Each row gives the Debye temperature and volume per atom of one of 14 crystals that contain cobalt, as calculated with SevenNet-0 in SevenNet.

| crystal | structure | elastic Debye temperature (K) | volume per atom (Å³) |
|---|---|---|---|
| MnCo3 | P-6m2 | 486.89 | 10.4 |
| MnFeCo4Ni2 | P3m1 | 431.48 | 10.7 |
| Al2Co5 | R-3m | 409.76 | 11.4 |
| Co4Se3S5 | R3 | 393.55 | 14.8 |
| MnZnCo2F8 | Pm | 353.92 | 12.6 |
| FeCo2MoP2 | P-62m | 352.92 | 11.6 |
| Ta2Co12P7 | P-6 | 343.96 | 11.4 |
| FeCoF4 | Cmmm | 340.94 | 12.5 |
| LiCoIrSi | P3m1 | 339.24 | 11.6 |
| CoNiPt | P3m1 | 339.13 | 12.7 |
| TaNbCo4 | Pmma | 321.04 | 12.8 |
| CoCu5S8 | R-3m | 282.22 | 16.4 |
| Co3Sn2Te2 | R-3m | 269.91 | 18.7 |
| Hf2CoCu | P4/mmm | 176.30 | 16.2 |

Where the Debye temperature is higher, the volume per atom is mostly smaller. Compare Co4Se3S5 with LiCoIrSi: Debye temperature 393.55 K against 339.24 K, volume per atom 14.8 Å³ against 11.6 Å³. The Debye temperature of Co4Se3S5 is higher, yet its volume per atom is larger. Mean volume per atom: 11.2 Å³ for the 3 crystals that contain manganese, 13.6 Å³ for the rest. Of all entries, Co3Sn2Te2 has the largest volume per atom, at 18.7 Å³, and MnCo3 the smallest, at 10.4 Å³.